**Calculated density and volume per atom of crystals of space group P-3m1**

The entries in the table are the density and volume per atom of 9 crystals of space group P-3m1, computed with PBEsol+D4 in VASP. The column with the mean atomic mass is taken from the formula of each crystal rather than computed.

```
crystal,density (g/cm³),mean atomic mass (u),volume per atom (Å³)
ScTaN,9.75,80.0,13.6
Eu2O3,8.45,70.4,13.8
La2O3,6.90,65.2,15.7
Al3Cu2,4.86,41.6,14.2
MnO2,4.67,29.0,10.3
EuAl2Si2,4.32,52.4,20.1
Mg3Sb2,4.16,63.3,25.3
MgAl2C2,3.03,20.5,11.2
Al2O3,3.01,20.4,11.2
```

The mean atomic mass and the density go roughly hand in hand: a higher mean atomic mass usually comes with a higher density. An exception is found in Mg3Sb2 and Al3Cu2, where the crystal with the higher mean atomic mass, Mg3Sb2 (63.3 u against 41.6 u), has the lower density, 4.16 g/cm³ against 4.86 g/cm³. Although the atoms of Mg3Sb2 are heavier, it is the less dense of the two, because they take up more room: the volume per atom is 25.3 Å³ for Mg3Sb2 against 14.2 Å³ for Al3Cu2. Since density is the mean atomic mass divided by the volume per atom, the larger volume more than offsets the heavier atoms.